**Crystals of space group Imm2: density, formation energy and volume per atom**

12 crystals of space group Imm2. Columns: density, formation energy and volume per atom. Values calculated with PET-OMat-S, run in UPET. Mean atomic mass is not a calculated result. It follows from the formula.

```
crystal,mean atomic mass (u),density (g/cm³),formation energy (eV/atom),volume per atom (Å³)
VIr4W3,171.42,18.915,-0.2446,15.05
Ta2CN,96.98,14.343,-0.7969,11.23
Ta5MoC3N3,89.90,12.743,-0.6659,11.71
ZrHf2CN2,81.37,11.136,-1.5832,12.13
Ge4Sn5C,89.61,5.551,0.2628,26.80
CaZrSi2Sn2,70.82,4.945,-0.1551,23.78
Sc2AlGaN4,30.33,4.802,-1.2089,10.49
GaIn2AsP2,72.71,4.730,-0.2603,25.53
Sc3AlGaN5,30.16,4.722,-1.3889,10.61
Ga3AsP2,57.67,4.397,-0.3867,21.78
YScBN3,31.12,4.323,-0.8348,11.95
Si3GeC2,30.15,3.691,0.1043,13.56
```

Crystals with a larger volume per atom mostly have a higher formation energy as well. Exception: ZrHf2CN2 has the larger volume per atom (12.13 Å³ vs 11.23 Å³ for Ta2CN), but its formation energy is lower (-1.5832 eV/atom vs -0.7969 eV/atom).